Each of the 9 crystals that contain lanthanum in the table has its volume per atom, formation energy and maximum atomic spin moment from a calculation with PBE, run in VASP 6.6.1.

| crystal | structure | volume per atom (Å³) | formation energy (eV/atom) | max. spin moment of an atom (μB) |
|---|---|---|---|---|
| LaMn12Fe | Fm-3c | 12.52 | 0.12 | 0.0 |
| La7Mn2Al | P4/mbm | 30.65 | 0.08 | 3.0 |
| La2VFe16 | R3m | 14.06 | 0.04 | 2.5 |
| LaCrPb | P6_3/mmc | 27.40 | -0.04 | 3.7 |
| La3Fe2Ru6C6 | Fmmm | 12.80 | -0.08 | 0.0 |
| La2Zn3Fe2Pb | Cmcm | 21.39 | -0.15 | 2.3 |
| La2FeMoSn2 | P-4m2 | 25.61 | -0.19 | 2.2 |
| LaFe2SiGe | P4/nmm | 16.93 | -0.41 | 2.1 |
| LaSmCrGa6 | F-43m | 20.14 | -0.46 | 5.3 |

- The volume per atom ranges from 12.52 Å³ for LaMn12Fe to 30.65 Å³ for La7Mn2Al.
- The maximum atomic spin moment and the volume per atom tend to rise together: a larger maximum atomic spin moment usually comes with a larger volume per atom.
- Compare La2VFe16 with La2FeMoSn2: a larger maximum atomic spin moment for La2VFe16 (2.5 μB against 2.2 μB) comes with a smaller volume per atom (14.06 Å³ against 25.61 Å³).
- Averaged over the 6 crystals that contain iron, the volume per atom is 17.22 Å³. For the remaining crystals it is 26.06 Å³.